We begin with a table of 8 crystals of space group P4/mmm that contain nitrogen, giving the elastic constant C13 and c-axis Drude plasma energy of each as calculated with PBE in the program VASP 6.6.1.

```
crystal  C13 (GPa)  c-axis Drude plasma energy (eV)
Nb2CN       137.42                            8.292
TiTaCN      126.79                            7.340
Ti2CN       124.69                            5.975
ZrTiN2      115.17                            7.573
TiCrCN      112.61                            5.688
ZrHfCN      107.15                            6.416
Zr2CN       107.00                            6.254
ZrCrN2      100.28                            5.428
```

As a general tendency, where the elastic constant C13 is higher, the c-axis Drude plasma energy is higher too. This does not hold for every pair. Although the elastic constant C13 of Ti2CN (124.69 GPa) is higher than that of ZrHfCN (107.15 GPa), the c-axis Drude plasma energy of Ti2CN is lower: 5.975 eV against 6.416 eV. Comparing TiCrCN with Zr2CN gives another exception. Although TiCrCN has the higher elastic constant C13, at 112.61 GPa against 107.00 GPa, its c-axis Drude plasma energy of 5.688 eV is lower than the 6.254 eV found for Zr2CN. Of all the crystals listed, Nb2CN has the highest c-axis Drude plasma energy (8.292 eV) and ZrCrN2 the lowest (5.428 eV).